# A table of work function, mean nearest-neighbour distance and density of states near the Fermi level for films that contain tantalum

Let me start with what is in the table: 10 films that contain tantalum and their work function, mean nearest-neighbour distance and density of states near the Fermi level, each value from a GPAW calculation with PBE.

```
crystal          crystal structure                     film  work function (eV)  mean nearest-neighbour distance (Å)  DOS within 0.2 eV of the Fermi level (states/eV per atom)
Ta2CoMo(110)               Heusler                    4.5 Å               4.359                               2.5249                                                      1.318
Ta3Nb(010)                    Cmmm                    4.7 Å               4.529                               2.7078                                                      1.361
Ta2NbC3(110)                I4/mmm                    6.7 Å               3.518                               2.1579                                                      0.362
ScTaGa2Si2(100)                 C2                    4.5 Å               4.166                               2.6231                                                      0.770
TaWMo2(110)                Heusler                    4.5 Å               4.415                               2.6029                                                      0.984
HfTaNbC3(001)                    –  10 Å, Nb at the surface               4.141                               2.2159                                                      0.360
TaGa3(100)                  I4/mmm                    3.8 Å               3.864                               2.6232                                                      0.775
TiTaAl3Ag(010)                Amm2                    4.0 Å               3.982                               2.7361                                                      1.100
Ta3B2(100)                       –   9 Å, Ta at the surface               4.172                               2.1719                                                      0.525
ScTaGe4(110)                  F222                    4.5 Å               4.097                               2.5753                                                      0.475
```

- There's a trend here: go to a higher density of states near the Fermi level and the mean nearest-neighbour distance tends to be larger too.
- Not every pair fits. With 1.318 states/eV per atom, Ta2CoMo(110) has a higher density of states near the Fermi level than ScTaGa2Si2(100) (0.770 states/eV per atom), and still its mean nearest-neighbour distance of 2.5249 Å is smaller than that of ScTaGa2Si2(100), 2.6231 Å.
- Nothing in the table has a mean nearest-neighbour distance above that of TiTaAl3Ag(010), 2.7361 Å, or below that of Ta2NbC3(110), 2.1579 Å.